The formation energy, band gap and mean nearest-neighbour distance of crystals of space group I-42m

Calculations with LDA, performed in GPAW, provide the formation energy, band gap and mean nearest-neighbour distance of 16 crystals of space group I-42m, which are shown in the table.

| crystal | formation energy (eV/atom) | band gap (eV) | mean nearest-neighbour distance (Å) |
|---|---|---|---|
| Cu2SiO4 | -1.60 | 0.00 | 1.7249 |
| SrCaTi2O6 | -3.52 | 2.27 | 2.0398 |
| SrTi2PbO6 | -3.07 | 1.79 | 2.0754 |
| KYNb2O6 | -3.06 | 0.00 | 2.0904 |
| KNb2BiO6 | -2.51 | 0.00 | 2.1143 |
| CdCu2SnS4 | -0.52 | 0.00 | 2.3080 |
| ZnCu2GeSe4 | -0.34 | 0.00 | 2.3619 |
| Ga3InP4 | -0.34 | 1.32 | 2.3730 |
| Zn2AlAgSe4 | -0.61 | 1.06 | 2.4135 |
| Au2HgSiSe4 | -0.11 | 0.00 | 2.4143 |
| AlAgHg2Se4 | -0.39 | 0.00 | 2.4750 |
| NaAg2BiS4 | -0.30 | 0.00 | 2.4912 |
| In4SbP3 | -0.17 | 0.21 | 2.5532 |
| In4BiP3 | -0.12 | 0.00 | 2.5648 |
| In4GeSb2Se | -0.13 | 0.00 | 2.6533 |
| AlGaIn2Sb4 | -0.11 | 0.19 | 2.6733 |

The values of mean nearest-neighbour distance span the interval between Cu2SiO4, at 1.7249 Å, and AlGaIn2Sb4, at 2.6733 Å. In general, the formation energy is higher where the mean nearest-neighbour distance is larger, with some exceptions.

Not every pair follows this rule. With 2.5532 Å against 2.4143 Å, In4SbP3 has a larger mean nearest-neighbour distance than Au2HgSiSe4, but its formation energy is lower: -0.17 eV/atom compared with -0.11 eV/atom. SrTi2PbO6 also departs from the tendency. Its mean nearest-neighbour distance of 2.0754 Å is larger than the 1.7249 Å of Cu2SiO4, yet its formation energy, -3.07 eV/atom, is lower than that of Cu2SiO4, which is -1.60 eV/atom.

Calculations of this kind do not show whether all of these crystals can be made, and some of them exist only on paper.